We consider 13 films with (110) faces. Their work function, mean nearest-neighbour distance and density of states near the Fermi level were calculated at the r2SCAN level with VASP and are listed in the table.

| crystal | crystal structure | film | work function (eV) | mean nearest-neighbour distance (Å) | DOS within 0.2 eV of the Fermi level (states/eV per atom) |
|---|---|---|---|---|---|
| Cr2In(110) | I4/mmm | 4.3 Å | 4.824 | 2.27 | 0.76 |
| FeSi2(110) | fluorite | 5.7 Å | 4.842 | 2.27 | 0.66 |
| NiSi(110) | P2_13 | 9.5 Å | 4.837 | 2.29 | 0.37 |
| Al3NiPtRh(110) | P4mm | 6.2 Å | 4.887 | 2.51 | 0.45 |
| WSi2(110) | I4/mmm | 6.8 Å | 4.321 | 2.53 | 0.69 |
| TiCu2AgW(110) | I4mm | 3.8 Å | 4.121 | 2.54 | 1.09 |
| AlPt(110) | CsCl type | 6.5 Å | 4.857 | 2.60 | 0.40 |
| TaW(110) | Cmme | 6.6 Å | 3.982 | 2.66 | 1.11 |
| ZnCdPt2(110) | P4/mmm | 8.2 Å | 4.557 | 2.66 | 0.32 |
| WMo2(110) | I4/mmm | 8.9 Å | 4.725 | 2.66 | 0.81 |
| ZrAu2(110) | I4/mmm | 5.0 Å | 4.251 | 2.86 | 0.48 |
| ZrAg(110) | P4/nmm | 7.3 Å | 4.101 | 2.87 | 0.86 |
| CaHg(110) | CsCl type | 7.9 Å | 3.151 | 3.21 | 0.67 |

- The values of the work function span a range between CaHg(110), at 3.151 eV, and Al3NiPtRh(110), at 4.887 eV.
- As a rule, though not without exceptions, the crystals with the larger mean nearest-neighbour distances show the smaller work functions.
- An example that departs from the trend is AlPt(110). Its mean nearest-neighbour distance of 2.60 Å lies above the 2.27 Å of Cr2In(110), yet its work function is larger: 4.857 eV against 4.824 eV.